### Exercise: comparing distance to the site's neighbours and change in volume per atom across point defects in crystals that contain iridium

Let us work through a set of 8 point defects in crystals that contain iridium. Their distance to the site's neighbours and change in volume per atom were calculated with the unnamed code at the r2SCAN level and are listed below.

```
crystal     crystal structure                      defect  mean distance to neighbours (Å)  change in volume (%)
IrWO4                  I4_1md                    12.5% Sb                             2.17                 1.536
Ir5Sn7                   I4mm  Sb-doped, cell of 36 atoms                             3.00                 0.176
PtIrSi2                Pmn2_1                    12.5% Ru                             2.64                −0.257
IrSn2                fluorite                    3.12% Ge                             2.66                −0.668
V3Ir                    Pm-3n  Co-doped, cell of 32 atoms                             2.62                −0.965
Al4CuIr                  R-3m  Fe-doped, cell of 24 atoms                             2.43                −1.304
ThIr2             cubic Laves  Ta-doped, cell of 24 atoms                             3.12                −1.569
CoPdIr2Si8               Cmmm  Fe-doped, cell of 24 atoms                             2.32                −2.519
```

The largest change in volume per atom in the table belongs to IrWO4 with 12.5% Sb (1.536 %). The smallest belongs to Fe-doped CoPdIr2Si8 (−2.519 %). The distance to the site's neighbours and the change in volume per atom do not seem to follow each other here in any clear way.